### A comparison of Young's modulus, bulk modulus and mean nearest-neighbour distance among crystals of space group Pm that contain tellurium

The table below lists the Young's modulus, bulk modulus and mean nearest-neighbour distance of 16 crystals of space group Pm that contain tellurium, all calculated with SevenNet-l3i5 in SevenNet.

```
crystal       Young's modulus (GPa)  bulk modulus (GPa)  mean nearest-neighbour distance (Å)
Mg3CdCu2Te6                    30.1                31.4                                 2.73
Cd4Fe2Te3Se3                   33.5                43.6                                 2.63
Mg3CdNi2Te6                    31.9                37.3                                 2.65
Mg7ZnCd2Te10                   31.9                33.0                                 2.80
Ge3SnTe2S2                     23.8                20.7                                 2.63
Fe2Te3S                        94.6                85.9                                 2.39
Ge3SnTe2Se2                    24.9                30.5                                 2.75
Mg3CdHg2Te6                    30.1                31.7                                 2.84
ZnCd3Te2SeS                    39.4                42.8                                 2.60
Ga3In3TeSe5                    49.4                39.7                                 2.83
MgZn7Cd2Te10                   44.1                40.4                                 2.71
Zn6Be2TeSeS6                   71.5                67.1                                 2.32
Zn4TeSeS2                      55.0                57.3                                 2.43
Mg3PbTe2Se2                    16.3                30.5                                 2.72
MgZn7Te8                       46.3                42.7                                 2.69
Mg3CdCo2Te6                    23.7                33.5                                 2.67
```

Of the crystals listed, Mg3CdHg2Te6 has the largest mean nearest-neighbour distance (2.84 Å), while the smallest mean nearest-neighbour distance belongs to Zn6Be2TeSeS6 (2.32 Å). Sorting the crystals by mean nearest-neighbour distance reveals a general tendency for the bulk modulus to be lower where the mean nearest-neighbour distance is larger. Comparing Ga3In3TeSe5 with Ge3SnTe2S2 shows a departure from the tendency: Ga3In3TeSe5 has the larger mean nearest-neighbour distance (2.83 Å versus 2.63 Å) but the higher bulk modulus (39.7 GPa versus 20.7 GPa).